Below you'll find the formation energy and volume per atom of 10 crystals that contain lanthanum. Everything was calculated in VASP 6.6.1 at the r2SCAN level. The mean atomic mass follows directly from the chemical formula, so no calculation was needed for it.

| crystal | structure | formation energy (eV/atom) | volume per atom (Å³) | mean atomic mass (u) |
|---|---|---|---|---|
| K3LaBr6 | Fm-3m | -2.1207 | 43.097 | 73.6 |
| La3SiI5 | P-1 | -1.6499 | 42.584 | 119.9 |
| Ca2LaPC | P4mm | -0.6246 | 25.623 | 52.4 |
| La3ZnO4 | P-43m | -2.6370 | 22.503 | 68.3 |
| La2TiPbO6 | P4/mmm | -2.6086 | 14.420 | 62.9 |
| La3In4BiO12 | Pm | -2.5249 | 14.049 | 63.8 |
| La2YAlO6 | P4/mmm | -3.4312 | 13.398 | 49.0 |
| NaLaHfNbO6 | F-43m | -3.2311 | 13.176 | 52.9 |
| LaYAl2O6 | R3 | -3.4006 | 11.758 | 37.8 |
| La2MgGeO6 | P4/mmm | -3.0804 | 11.589 | 47.1 |

Roughly speaking, crystals with a higher mean atomic mass tend to have a larger volume per atom too. It doesn't hold for La3In4BiO12 compared with Ca2LaPC. Its mean atomic mass is higher (63.8 u against 52.4 u), yet its volume per atom, at 14.049 Å³, is smaller than that of Ca2LaPC, at 25.623 Å³. Of the crystals listed, 7 contain oxygen. Their volume per atom averages 14.413 Å³, against 37.101 Å³ for the remaining ones.